For 16 crystals that contain germanium, we calculated mean nearest-neighbour distance and band gap with r2SCAN+D3(BJ)-ATM in the unnamed code. The results are in the table.

| crystal | mean nearest-neighbour distance (Å) | band gap (eV) |
|---|---|---|
| W2MoGe6 (C222) | 2.6389 | 0.0 |
| Ti3NbGe2 (I4mm) | 2.6293 | 0.0 |
| HfTi3Ge2 (I4mm) | 2.6750 | 0.0 |
| Ti2GeC (P6_3/mmc) | 2.2676 | 0.0 |
| MgGeSb2 (I-42d) | 2.6846 | 0.8 |
| Zr3Ge3N8 (Imm2) | 1.9606 | 1.2 |
| GeSn3S8 (I-42m) | 2.3385 | 1.4 |
| MgGeP2 (I-42d) | 2.3765 | 1.7 |
| CdGeO3 (R-3) | 1.9451 | 2.4 |
| ZnGeO3 (R3c) | 1.8893 | 2.5 |
| HfTiGe2O8 (I-4) | 1.8178 | 3.0 |
| ZnGeO3 (R-3) | 1.8925 | 3.2 |
| LaTaGe2O8 (I-4m2) | 1.8357 | 3.6 |
| ZrGeO4 (P2/c) | 1.9014 | 4.0 |
| SiGeO4 (P2_1/c) | 1.7795 | 4.1 |
| Si3GeO8 (Cmmm) | 1.7735 | 5.0 |

The mean nearest-neighbour distance is largest for MgGeSb2, with 2.6846 Å, and smallest for Si3GeO8, with 1.7735 Å. Crystals with a larger band gap mostly have a smaller mean nearest-neighbour distance. Not all crystals follow this. ZrGeO4 has a larger band gap than HfTiGe2O8, 4.0 eV against 3.0 eV. Its mean nearest-neighbour distance, 1.9014 Å, is still larger than the 1.8178 Å of HfTiGe2O8.